### Computed values: work function and surface energy of films that contain zirconium

Here we look at 16 films that contain zirconium. For each one, the table gives the work function and surface energy as calculated with PBEsol using the unnamed plane-wave code.

```
crystal	crystal structure	film	work function (eV)	surface energy (J/m²)
ZrVP(100)	Pnma	9.8 Å	4.651	2.60
ZrTa4C5(100)	C2/m	4.6 Å	4.512	4.14
ZrTiSi4(010)	Amm2	5.4 Å	4.439	2.24
ZrTiSi2Ge2(100)	C2	6.6 Å	4.139	1.73
ZrTi4N5(100)	C2/m	4.4 Å	4.105	3.03
Zr2SiC(010)	Pmc2_1	5.0 Å	4.099	2.23
ZrAg(001)	P4/nmm	6.5 Å	4.018	2.62
ZrWC2(11-20)	P-6m2	7.7 Å	3.896	3.62
ZrPtGe2(010)	Pmn2_1	12.4 Å	3.796	1.31
ZrO(10-10)	P-62m	16.7 Å	3.605	2.38
Zr4CN3(010)	C2/m	8.0 Å	3.582	2.93
ZrHfC2(11-20)	P-6m2	5.0 Å	3.582	3.64
ZrHfTa2NbC5(010)	Imm2	6.8 Å	3.543	1.71
Zr2HfN3(010)	C2/m	14.4 Å	3.184	2.98
ZrC(110)	rock salt	6.6 Å	3.057	3.41
ZrHfSi2(010)	P2_1/c	13.8 Å	2.776	2.65
```

In this set of crystals, the work function does not tell us much about the surface energy. The two show no clear connection. Two crystals, ZrTiSi2Ge2(100) and ZrTi4N5(100), have nearly equal work function (4.139 eV, 4.105 eV). Their surface energy, on the other hand, is clearly different: 1.73 J/m² compared with 3.03 J/m².